The table below lists the bulk modulus, shear modulus and band gap of 7 crystals of space group I4/mmm that contain oxygen, all calculated with PBE in SIESTA 5.4.2.

| crystal | bulk modulus (GPa) | shear modulus (GPa) | band gap (eV) |
|---|---|---|---|
| Mg3Cu2O5 | 152.67 | 89.2 | 0.0 |
| CaSc2CO2 | 116.00 | 45.0 | 0.6 |
| BaO2 | 66.23 | 33.1 | 2.4 |
| Sr4As2O | 48.06 | 33.8 | 1.3 |
| Sr4Sb2O | 42.03 | 28.3 | 1.1 |
| KNa5Au2O2 | 34.05 | 21.8 | 0.9 |
| K5NaAu2O2 | 22.53 | 13.9 | 0.6 |

The bulk modulus tends to follow the shear modulus. Crystals whose shear modulus is higher mostly show a higher bulk modulus, though not in every case. Compare Sr4As2O with BaO2. The shear modulus is 33.8 GPa for Sr4As2O and 33.1 GPa for BaO2, so that of Sr4As2O is higher. Even so, the bulk modulus of Sr4As2O, 48.06 GPa, is lower than that of BaO2, 66.23 GPa. With PBE, calculated band gaps tend to come out smaller than the measured values. It should be kept in mind that such calculations say nothing about whether each of these crystals can actually be made. Some of them exist only on paper.